## Results for crystals of space group Pmmm, volume per atom and density

Below you'll find volume per atom and density of 14 crystals of space group Pmmm, as calculated with PBE in the unnamed code.

```
crystal	volume per atom (Å³)	density (g/cm³)
RbYP	54.30	2.1
GaPt12Os3	15.32	20.2
AlNi3	11.42	7.4
P	16.10	3.2
Sc3ZrF2	21.46	3.4
CdSe	30.63	5.2
MnO	11.13	5.3
TaVN2	17.08	6.3
InBiO	28.32	6.6
Cu6Au2H	12.41	11.5
Al	27.69	1.6
MgCd3O4	12.69	7.0
Cs3H	76.45	2.2
CdS	36.76	3.3
```

Cs3H has the largest volume per atom here (76.45 Å³), and MnO the smallest (11.13 Å³). Crystals with a larger volume per atom mostly have a lower density, though not in every case. An exception shows up with GaPt12Os3, whose volume per atom of 15.32 Å³ is larger than that of MnO (11.13 Å³). Its density, 20.2 g/cm³, is nonetheless higher than the 5.3 g/cm³ of MnO. Density is mean atomic mass over volume per atom. For GaPt12Os3 the mass is 186.3 u, for MnO it is 35.5 u, and this gap is large enough that GaPt12Os3 is the denser crystal despite its larger volume per atom.